### Crystals of space group P4/mmm: density, shear modulus and volume per atom

For 8 crystals of space group P4/mmm, the density, shear modulus and volume per atom were calculated with LAMMPS at the EAM level and are given in the table.

```
crystal	density (g/cm³)	shear modulus (GPa)	volume per atom (Å³)
NiAg	9.5	37.53	14.5
Fe8Co7Pt	9.6	71.75	11.4
Fe3Co4Pt	10.9	76.70	11.4
FeCoNi5Pt	11.1	67.24	11.2
FeNi6Pt	11.2	71.00	11.2
Co7Pd6Pt	11.3	64.27	13.1
Fe2Co2NiPt	11.6	66.03	11.5
Ni2PdPt	13.6	55.54	12.8
```

The shear modulus is highest for Fe3Co4Pt (76.70 GPa) and lowest for NiAg (37.53 GPa). There is a tendency for the shear modulus to be lower in crystals whose volume per atom is larger.

Fe8Co7Pt has a larger volume per atom than FeCoNi5Pt (11.4 Å³ against 11.2 Å³), but its shear modulus is higher (71.75 GPa against 67.24 GPa). Fe3Co4Pt and FeNi6Pt also deviate from the trend: Fe3Co4Pt has the larger volume per atom (11.4 Å³ against 11.2 Å³), but its shear modulus is higher (76.70 GPa against 71.00 GPa). The 5 crystals that contain iron have a mean shear modulus of 70.54 GPa. For the others, the mean is 52.45 GPa.